# Crystals that contain zinc: density, volume per atom, formation energy and effective electron mass

This table lists density, volume per atom, formation energy and effective electron mass for 12 crystals that contain zinc, all calculated with revPBE+D3 in SIESTA.

| crystal | structure | density (g/cm³) | volume per atom (Å³) | formation energy (eV/atom) | electron mass (mₑ) |
|---|---|---|---|---|---|
| ZnCd2Hg2S5 | Imm2 | 5.84 | 24.23 | -0.564 | 0.099 |
| Zn2CdTe3 | C222_1 | 5.59 | 30.98 | -0.305 | 0.087 |
| ZnBe2CdTe4 | Cm | 5.56 | 26.35 | -0.213 | 0.173 |
| ZnBe2CdTe2Se2 | Cm | 5.39 | 23.43 | -0.393 | 0.168 |
| ZnBe2CdTeSe3 | Cm | 5.25 | 22.14 | -0.519 | 0.176 |
| ZnBe2CdSe4 | Cm | 5.16 | 20.58 | -0.619 | 0.176 |
| ZnSiO3 | R32 | 5.15 | 9.12 | -2.078 | 0.312 |
| Zn6Te2SeS3 | P31m | 5.05 | 22.55 | -0.663 | 0.172 |
| MgZn2Te2Se | P3m1 | 4.76 | 28.47 | -0.559 | 0.116 |
| Mg6ZnCdO8 | Cmmm | 4.58 | 10.23 | -2.333 | 0.299 |
| MgZnSi2O6 | R3 | 4.45 | 9.03 | -2.362 | 0.349 |
| Mg6ZnCdS8 | Cmmm | 3.33 | 18.09 | -1.416 | 0.314 |

Crystals with a larger effective electron mass mostly have a smaller volume per atom. It doesn't hold for ZnBe2CdTe4 compared with ZnBe2CdTe2Se2. Its effective electron mass is larger (0.173 mₑ against 0.168 mₑ), yet its volume per atom, at 26.35 Å³, is larger than that of ZnBe2CdTe2Se2, at 23.43 Å³.